Each row holds one of 17 crystals that contain carbon. The columns give density and formation energy. The values come from calculations with PBE in CP2K.

\begin{tabular}{lrr}
\hline
crystal & density (g/cm³) & formation energy (eV/atom) \\
\hline
Rb4PdPtC4 (C2/m) & 4.180 & -0.040 \\
TiSiCO6 (P2) & 2.490 & -2.122 \\
Bi2CS (Cm) & 8.748 & 0.616 \\
Ta3RuC2 (P6\_3/mmc) & 14.274 & -0.555 \\
Sc2BC2 (I4/mmm) & 3.490 & -0.637 \\
Ta2NbC3 (Immm) & 12.138 & -0.681 \\
TaWCN (R3m) & 14.992 & -0.429 \\
Si4Ge2SnC (Cm) & 4.011 & 0.300 \\
Ti2CN (Cm) & 5.132 & -1.391 \\
SnC3 (R3m) & 5.674 & 1.573 \\
Ta5NbC2N4 (Cm) & 12.784 & -1.004 \\
Zr2Si3C5 (R3m) & 4.241 & -0.020 \\
MoSiC2 (P3m1) & 5.232 & 0.227 \\
Si3Ge3SnC (R3m) & 4.431 & 0.334 \\
Si4GeSnC2 (Cm) & 3.982 & 0.497 \\
MgB2C2 (Pnnm) & 2.443 & -0.099 \\
Zr2Hf4P5C (Cm) & 8.532 & -1.272 \\
\hline
\end{tabular}

No clear link between the formation energy and the density appears in these data. The mean formation energy is 0.676 eV/atom for crystals that contain tin. There are 4 of them. The remaining crystals average −0.570 eV/atom.